# Crystals that contain aluminium: band gap and density

The table below lists the band gap and density of 8 crystals that contain aluminium, all calculated with PBE+D3(BJ) in VASP.

```
crystal     structure  band gap (eV)  density (g/cm³)
AlB2P3          P-3m1            0.0             2.59
AlGa3C2O2          Pm            0.0             4.93
NbAlBi2Cl2       P2/m            0.0             6.86
AlCu           P4/mmm            0.0             5.84
AlIn7P8         P-6m2            0.0             4.05
Al2As3P4N3       P3m1            0.0             2.31
Na2Al2Se3S       P3m1            0.0             3.16
AlBSb2            R3m            0.0             4.99
```

Looking at the density, the two ends of the range are NbAlBi2Cl2 at 6.86 g/cm³ and Al2As3P4N3 at 2.31 g/cm³. The density and the band gap do not appear to be related in any obvious way here. Averaged over the 3 crystals that contain phosphorus, the density is 2.98 g/cm³, compared with 5.16 g/cm³ for the rest.

With PBE+D3(BJ), calculated band gaps tend to be smaller than the measured values.